## Worked example: defect formation energy, maximum shift of a host atom and outward shift of the neighbours of manganese vacancies

Here we look at 9 manganese vacancies. Their defect formation energy, maximum shift of a host atom and outward shift of the neighbours were calculated with PBEsol, using VASP, and are collected in the table.

| crystal | crystal structure | defect | defect formation energy (eV) | max. shift of a host atom (Å) | mean outward shift of neighbours (Å) |
|---|---|---|---|---|---|
| MnCrO4 | Cmmm | Mn vacancy, cell of 23 atoms | 6.3 | 0.27 | 0.21 |
| Mn3W3C | Fd-3m | Mn vacancy (12-fold site), cell of 27 atoms | 2.5 | 0.09 | -0.02 |
| CsMnCl3 | R3m | Mn vacancy (site 3 of 3), cell of 29 atoms | 2.4 | 0.22 | 0.13 |
| MnS2 | Pa-3 | Mn vacancy, cell of 23 atoms | 2.3 | 0.09 | 0.08 |
| MnFe3 | P4/mmm | Mn vacancy, cell of 31 atoms | 2.3 | 0.06 | -0.05 |
| MnRh2O4 | spinel | Mn vacancy, cell of 27 atoms | 2.1 | 0.16 | 0.16 |
| Mn3Ge | Cu3Au type | Mn vacancy, cell of 31 atoms | 1.6 | 0.03 | -0.02 |
| Mn2SeS | R-3m | Mn vacancy, cell of 27 atoms | 0.4 | 0.12 | 0.08 |
| MnH2O2 | – | Mn vacancy, sheet, cell of 34 atoms | -0.6 | 1.26 | 0.13 |

- On the whole, a larger outward shift of the neighbours goes with a larger maximum shift of a host atom in this table.
- Check the Mn vacancy in MnRh2O4 and the Mn vacancy in MnH2O2 for yourself. The Mn vacancy in MnRh2O4 has the larger outward shift of the neighbours (0.16 Å, against 0.13 Å for the Mn vacancy in MnH2O2), yet its maximum shift of a host atom (0.16 Å) is smaller than that of the Mn vacancy in MnH2O2 (1.26 Å).
- Of the crystals in the table, the Mn vacancy in MnH2O2 has the largest maximum shift of a host atom, 1.26 Å, and the Mn vacancy in Mn3Ge the smallest, 0.03 Å.

These are neutral defects. Their energies are for exchange of atoms with the pure elements.